Using SIESTA at the vdW-DF-C09 level, we calculated the density, lattice parameter a and formation energy of 14 crystals of space group R-3m that contain selenium. The values are listed below. The mean atomic mass is determined by the formula and does not depend on the calculations.

```
crystal	density (g/cm³)	a (Å)	formation energy (eV/atom)	mean atomic mass (u)
NaGaSe2	4.8	3.81	-0.8155	62.7
Sc2Se3	4.6	3.83	-1.7885	65.4
Ga2Se3	5.8	3.76	-0.4912	75.3
CsScSe2	5.0	3.99	-1.8113	84.0
GaInSe2	6.0	4.06	-0.4733	85.6
GeSb2Se4	6.1	3.98	-0.0904	90.3
In2Se3	6.2	3.99	-0.5313	93.3
CsYSe2	5.1	4.18	-1.9647	94.9
Sb2Se3	5.9	4.07	-0.2989	96.1
GaHgSe2	8.1	3.91	-0.4030	107.1
CsLaSe2	5.1	4.43	-1.9575	107.4
Sb10Se3	6.3	4.28	-0.1095	111.9
Bi2Sb2Se3	7.2	4.24	-0.3004	128.3
Bi2Se3	7.5	4.17	-0.4240	131.0
```

Crystals with a higher mean atomic mass tend to have a larger lattice parameter a as well, although the trend is not perfect. The trend does not hold everywhere. Compare GaHgSe2 and GaInSe2, with a mean atomic mass of 107.1 u and 85.6 u respectively. Although GaHgSe2 has the higher mean atomic mass, its lattice parameter a of 3.91 Å is smaller than the 4.06 Å found for GaInSe2. The 4 crystals that contain gallium have a mean lattice parameter a of 3.88 Å, compared with 4.12 Å for the others. Of the crystals in the table, CsLaSe2 has the largest lattice parameter a (4.43 Å) and Ga2Se3 the smallest lattice parameter a (3.76 Å).